**Calculated band gaps of crystals of space group P4/nmm**

Below are the band gaps of 9 crystals of space group P4/nmm. These were computed, not measured. We used HSE06@PBE as run in GPAW 26.7.0. Before these calculations, the structures were relaxed with r2SCAN. Unlike the other columns, the mean atomic mass was not computed. It was derived from the formula.

| crystal | mean atomic mass (u) | band gap (eV) |
|---|---|---|
| BaSrF4 | 50.2 | 8.752 |
| CaClF | 31.5 | 7.387 |
| BaClF | 63.9 | 6.869 |
| LaClO | 63.5 | 6.335 |
| BaBrF | 78.7 | 6.067 |
| BaIF | 94.4 | 4.994 |
| SrHBr | 56.2 | 4.905 |
| BaHI | 88.4 | 3.636 |
| PbBrF | 102.0 | 3.415 |

A higher mean atomic mass generally went with a smaller band gap. This was a tendency, not a strict rule. An exception appeared with BaClF. Its mean atomic mass of 63.9 u exceeded the 56.2 u of SrHBr. Its band gap of 6.869 eV was nonetheless larger than that of SrHBr, which was 4.905 eV. The mean band gap was 6.864 eV for the 3 crystals that contain chlorine. It was 5.295 eV for all other crystals.